### Crystals that contain iodine: entropy at 298 K, maximum zone-centre phonon frequency without LO shift, linear thermal expansion coefficient at 300 K and Debye temperature

We compute the entropy at 298 K, maximum zone-centre phonon frequency without LO shift, linear thermal expansion coefficient at 300 K and Debye temperature of 13 crystals that contain iodine with PBEsol, using Quantum ESPRESSO, and collect the results in the table.

\begin{tabular}{lrrrr}
\hline
crystal & entropy at 298 K (J/(K·mol of atoms)) & max. phonon at Γ, no LO shift (cm⁻¹) & linear thermal expansion at 300 K (×10⁻⁶/K) & elastic Debye temperature (K) \\
\hline
CsI (CsCl type) & 61 & 58.34 & 50 & 119.54 \\
InI (Cmcm) & 58 & 88.69 & 39 & 141.82 \\
Rb2IBr (P4/mmm) & 58 & 95.96 & 44 & 121.90 \\
K2IBr (P4/mmm) & 52 & 136.61 & 42 & 149.26 \\
Na2IBr (P4/mmm) & 48 & 167.99 & 47 & 181.64 \\
BaICl (P4/nmm) & 47 & 188.84 & 26 & 168.16 \\
BaIF (P4/nmm) & 42 & 249.14 & 25 & 190.42 \\
LiI (zinc blende) & 41 & 269.13 & 20 & 123.12 \\
Sr2IN (R-3m) & 37 & 351.51 & 17 & 262.98 \\
Ba2CuIO2 (R-3m) & 37 & 647.18 & 12 & 188.09 \\
Ca2PI (R-3m) & 36 & 254.85 & 18 & 279.98 \\
NaIO4 (I4\_1/a) & 25 & 816.51 & 38 & 265.42 \\
LiIO3 (P6\_3) & 22 & 781.99 & 29 & 337.76 \\
\hline
\end{tabular}

NaIO4 shows the highest maximum zone-centre phonon frequency without LO shift in the table (816.51 cm⁻¹), while CsI shows the lowest (58.34 cm⁻¹). A higher maximum zone-centre phonon frequency without LO shift tends to go with a lower entropy at 298 K in this set. One exception involves Sr2IN and Ca2PI. The maximum zone-centre phonon frequency without LO shift of Sr2IN is higher (351.51 cm⁻¹ against 254.85 cm⁻¹), but its entropy at 298 K is higher (37 J/(K·mol of atoms) against 36 J/(K·mol of atoms)). The maximum zone-centre phonon frequency without LO shift drops at every step of the series Na2IBr 167.99 cm⁻¹, K2IBr 136.61 cm⁻¹, Rb2IBr 95.96 cm⁻¹.